### Mean nearest-neighbour distance and density across crystals that contain gallium

The table lists mean nearest-neighbour distance and density for 15 crystals that contain gallium, calculated with PBEsol in VASP. Mean atomic mass follows directly from composition and needs no calculation.

```
crystal	mean nearest-neighbour distance (Å)	mean atomic mass (u)	density (g/cm³)
Nb2GaCo3 (P6_3/mmc)	2.4654	72.06	9.4
V3Ga2N (P4_132)	2.1655	51.05	7.3
AlGa2In3N6 (Cm)	1.9939	49.58	6.3
YAlGa2N4 (R-3m)	2.1488	38.92	6.2
AlGa3O6 (R3)	1.9076	33.21	5.8
LiGaCo2O4 (C2/m)	1.9340	32.32	5.7
VGaGeC (P3m1)	2.0955	51.33	5.6
Ga2O3 (P-4m2)	2.0220	37.49	5.5
ZrGaH3 (Cmcm)	1.8767	32.79	5.4
Ga4SbAs2P (Pmm2)	2.4284	72.68	5.2
LiGaPdF6 (P-31c)	1.9463	33.01	4.8
Al4GaSb3P2 (Imm2)	2.5093	60.49	4.0
NaGaO2 (Pna2_1)	1.9573	31.18	3.9
AlGa5P6 (P31m)	2.3533	46.79	3.9
Sr4Al3GaSi4H4 (P3m1)	2.1088	38.60	3.5
```

As a rule, the mean atomic mass is higher in crystals whose mean nearest-neighbour distance is larger. NaGaO2 and AlGa3O6 go against this tendency. NaGaO2 has the larger mean nearest-neighbour distance (1.9573 Å against 1.9076 Å), yet its mean atomic mass is lower: 31.18 u against 33.21 u. The largest mean nearest-neighbour distance in the table belongs to Al4GaSb3P2 (2.5093 Å), the smallest to ZrGaH3 (1.8767 Å).